For 6 crystals of space group I-42m that contain antimony, the formation energy and lattice parameter c were calculated with PBE+D3(BJ) using CP2K. The results are tabulated below.

| crystal | formation energy (eV/atom) | c (Å) |
|---|---|---|
| Ga4SbAs2P | −0.28 | 11.46 |
| In4SbAs3 | −0.14 | 12.47 |
| In4SbP3 | −0.14 | 12.11 |
| Ga4Bi2SbP | −0.06 | 12.18 |
| AlGaIn2Sb4 | −0.06 | 12.76 |
| Ga4SbPN2 | −0.04 | 10.39 |

The largest lattice parameter c in the table belonged to AlGaIn2Sb4 (12.76 Å), the smallest to Ga4SbPN2 (10.39 Å). In this set, the lattice parameter c did not follow the formation energy in any clear way. The mean lattice parameter c was 12.45 Å for the 3 crystals that contain indium and 11.34 Å for all other entries.